**Computed band gaps of selected crystals of space group R3m that contain sulfur**

We calculated the band gaps of 8 crystals of space group R3m that contain sulfur with G0W0@PBE, using VASP 6.6.1. The results are collected in the table. We took the crystal structures from an earlier relaxation with r2SCAN. The mean atomic mass is given by the formula of each crystal and was not computed.

| crystal | mean atomic mass (u) | band gap (eV) |
|---|---|---|
| Tl3AsS3 | 112.03 | 1.605 |
| MgHgS2 | 72.25 | 1.501 |
| GeSnSeS | 75.59 | 0.448 |
| Na3SbSeS3 | 45.74 | 3.219 |
| Cs2CdSeSO6 | 53.20 | 5.388 |
| NaCSN | 20.27 | 6.483 |
| SnPbSeS | 109.24 | 0.234 |
| BeHgS2 | 68.43 | 1.609 |

In most cases, the crystals with a larger band gap are those with a lower mean atomic mass. One exception is Tl3AsS3. Its band gap is larger than that of GeSnSeS (1.605 eV against 0.448 eV), and still its mean atomic mass, at 112.03 u, is higher than that of GeSnSeS, at 75.59 u. The band gap hardly differs between Tl3AsS3 (1.605 eV) and BeHgS2 (1.609 eV), while the mean atomic mass does: 112.03 u for Tl3AsS3, 68.43 u for BeHgS2.